Here we compare 8 point defects in crystals that contain titanium by their defect formation energy and density of states near the Fermi level. Every value comes from a PBEsol calculation in VASP 6.6.1.

| crystal | crystal structure | defect | defect formation energy (eV) | DOS within 0.4 eV of the Fermi level (states/eV per atom) |
|---|---|---|---|---|
| Ti3Se4 | P6_3/m | Se vacancy (4-fold site), cell of 27 atoms | 3.96 | 0.68 |
| Ti6Ga16Ni7 | Fm-3m | Ni interstitial, cell of 30 atoms | -0.90 | 0.46 |
| HfTi2N3 | P-3m1 | N vacancy (next to 3 Hf and 3 Ti), cell of 23 atoms | 3.35 | 0.40 |
| ZrTiN2 | P4/mmm | Zr-on-Ti antisite, +1.5% biaxial strain in the (001) plane, cell of 32 atoms | -0.41 | 0.39 |
| HfTiSi3Ge | C2 | Hf-on-Ge antisite, cell of 36 atoms | 1.24 | 0.39 |
| ZrTi4N5 | R-3m | B interstitial, cell of 41 atoms | 4.70 | 0.38 |
| Zr3TiC4 | Pm-3m | Zr vacancy, cell of 31 atoms | 9.32 | 0.26 |
| TiTaNbN3 | P-6 | Ta-on-Ti antisite, cell of 36 atoms | 0.31 | 0.21 |

The densities of states near the Fermi level scatter without a clear trend when we order the crystals by defect formation energy. The density of states near the Fermi level ranges from 0.21 states/eV per atom for the Ta-on-Ti antisite in TiTaNbN3 up to 0.68 states/eV per atom for the Se vacancy in Ti3Se4.

All defects here carry no charge, and their energies assume that atoms are exchanged with the pure elements.